### Computed distance to the site's neighbours and change in volume per atom of carbon-doped crystals

Here you find 13 carbon-doped crystals. For each of them, the distance to the site's neighbours and change in volume per atom were calculated with PET-OMAD-S in UPET 0.3.1, and the table shows the results.

```
crystal      crystal structure                                                               defect  mean distance to neighbours (Å)  change in volume (%)
HfWN2                    P-6m2                                            C-doped, cell of 36 atoms                           2.2534                  0.16
WN                     WC type  C-doped, +1.2% biaxial strain in the (0001) plane, cell of 36 atoms                           2.1781                 −0.09
Ti2TaWN4                  P3m1                                            C-doped, cell of 32 atoms                           2.1687                  0.30
GaInP2                     R3m  C-doped, +1.5% biaxial strain in the (0001) plane, cell of 28 atoms                           2.1441                 −1.47
GaAlP2                    P3m1                                            C-doped, cell of 36 atoms                           2.0301                 −2.46
Ga4PN3                   P-43m                                            C-doped, cell of 32 atoms                           1.9995                  0.47
Al2Ga2AsPN2                 P2                                            C-doped, cell of 32 atoms                           1.9859                 −3.28
Si5Ge                    P-3m1                                            C-doped, cell of 36 atoms                           1.9836                 −3.76
V3Ga3N8                    P-6                                            C-doped, cell of 28 atoms                           1.9014                  0.56
Cu3N                 ReO3 type                                            C-doped, cell of 32 atoms                           1.8806                  0.33
B6As                      R-3m                                            C-doped, cell of 28 atoms                           1.7684                 −1.20
RuB2                      Pmmn                                            C-doped, cell of 24 atoms                           1.7615                 −0.52
CrB                       Cmcm                                            C-doped, cell of 24 atoms                           1.7289                 −0.62
```

The change in volume per atom and the distance to the site's neighbours vary here without any evident relation to each other. Among the crystals in the table, 3 contain boron. Their mean distance to the site's neighbours is 1.7529 Å, compared with 2.0525 Å for all others. The distance to the site's neighbours ranges from 1.7289 Å for C-doped CrB to 2.2534 Å for C-doped HfWN2.